## Calculated distance to the site's neighbours, density of states near the Fermi level and change in volume per atom for point defects in crystals that contain nitrogen

Using VASP 6.6.1 with PBE, we calculated the distance to the site's neighbours, density of states near the Fermi level and change in volume per atom for 11 point defects in crystals that contain nitrogen. The table shows what came out.

| crystal | crystal structure | defect | mean distance to neighbours (Å) | DOS within 0.4 eV of the Fermi level (states/eV per atom) | change in volume (%) |
|---|---|---|---|---|---|
| HfTi2N3 | P-3m1 | Se-doped, cell of 24 atoms | 2.464 | 0.43 | 6.15 |
| MoN | P6_3/mmc | 6.25% Sb | 2.400 | 0.44 | 2.81 |
| Cu4SnN4 | P-43m | S-doped, cell of 36 atoms | 2.374 | 0.73 | 2.56 |
| Mg3ZnN | Pm-3m | In-doped, cell of 35 atoms | 3.073 | 0.32 | 1.10 |
| ZrTi2N3 | P-3m1 | Nb-doped, cell of 24 atoms | 2.195 | 0.39 | 0.95 |
| ZrHf2C2N | P3m1 | 25% Sn, +2.4% biaxial strain in the (0001) plane | 2.404 | 0.23 | 0.66 |
| Zr3Hf2N5 | C2/m | 6.67% C | 2.270 | 0.32 | 0.55 |
| Hf5C2N3 | R-3m | O-doped, cell of 30 atoms | 2.378 | 0.24 | 0.22 |
| YSc5N6 | P-3m1 | Zr-doped, cell of 36 atoms | 2.254 | 0.07 | 0.15 |
| ZrN | I4/mmm | Hf-doped, +3% biaxial strain in the (001) plane, cell of 32 atoms | 2.291 | 0.34 | -0.09 |
| In2AsN | P3m1 | 5.56% Cd | 2.194 | 0.20 | -0.73 |

As a rule of thumb for this table, the change in volume per atom is larger in crystals whose density of states near the Fermi level is higher. Not every pair fits. Hf-doped ZrN has a density of states near the Fermi level of 0.34 states/eV per atom and ZrHf2C2N with 25% Sn one of 0.23 states/eV per atom, so the density of states near the Fermi level of Hf-doped ZrN is higher, but the change in volume per atom of Hf-doped ZrN is smaller: -0.09 %, compared with 0.66 % for ZrHf2C2N with 25% Sn. S-doped Cu4SnN4 has the highest density of states near the Fermi level here, 0.73 states/eV per atom, while Zr-doped YSc5N6 has the lowest density of states near the Fermi level, 0.07 states/eV per atom.